A table of density and volume per atom for crystals of space group P2_1 that contain sulfur

In this section we turn to 7 crystals of space group P2_1 that contain sulfur, whose density and volume per atom were calculated with PBE using VASP and are set out in the table below. Unlike the other columns, the mean atomic mass requires no calculation of this kind, since it is fixed by the formula alone.

| crystal | mean atomic mass (u) | density (g/cm³) | volume per atom (Å³) |
|---|---|---|---|
| CdS | 72.23 | 4.73 | 25.3 |
| MgZn3Se3S | 61.18 | 4.32 | 23.5 |
| Zn3Se2S | 64.36 | 4.77 | 22.4 |
| MgS | 28.18 | 2.09 | 22.4 |
| Mg2ZnS3 | 35.03 | 2.63 | 22.1 |
| BeCd2S3 | 55.00 | 4.26 | 21.4 |
| Na3SF | 24.01 | 2.22 | 17.9 |

Among these crystals the density is highest for Zn3Se2S, at 4.77 g/cm³, and lowest for MgS, at 2.09 g/cm³. The density broadly follows the mean atomic mass, so that crystals whose mean atomic mass is higher tend to have a density that is higher too. The tendency does not hold everywhere. Compared with Zn3Se2S, CdS has the higher mean atomic mass (72.23 u against 64.36 u) but a density that is lower, 4.73 g/cm³ against 4.77 g/cm³. Density follows directly from two quantities: the mean atomic mass and the volume per atom. Their ratio, taken in u per Å³ and multiplied by 1.6605, yields the density in g/cm³.